Here we list band gap, ionisation energy, electron affinity and mean nearest-neighbour distance for 6 sheets that contain sulfur. The calculations used PBE+D3(BJ) and were run in VASP 6.6.1.

| crystal | form | band gap (eV) | ionisation energy (eV) | electron affinity (eV) | mean nearest-neighbour distance (Å) |
|---|---|---|---|---|---|
| In2S3 | parallel, S over S | 1.036 | 6.822 | 5.785 | 2.58 |
| SnS2 | parallel, S over a deeper S | 1.514 | 6.716 | 5.202 | 2.58 |
| InS | parallel, S over S | 1.549 | 6.186 | 4.637 | 2.53 |
| Hf3SeS5 | 3 layers | 0.944 | 6.110 | 5.166 | 2.55 |
| PtSn2Se4S2 | single layer | 1.002 | 5.668 | 4.666 | 2.54 |
| MoTeS | 4 layers | 0.000 | 5.104 | 5.008 | 2.52 |

The table shows a trend. Where the mean nearest-neighbour distance is larger, the ionisation energy is mostly higher. The trend does not hold for Hf3SeS5 and InS. Mean nearest-neighbour distance: 2.55 Å for Hf3SeS5, 2.53 Å for InS. Ionisation energy: 6.110 eV for Hf3SeS5, 6.186 eV for InS. So Hf3SeS5 has the larger mean nearest-neighbour distance, but its ionisation energy is lower. Among these crystals, the ionisation energy of In2S3 is highest, at 6.822 eV. The ionisation energy of MoTeS is lowest, at 5.104 eV.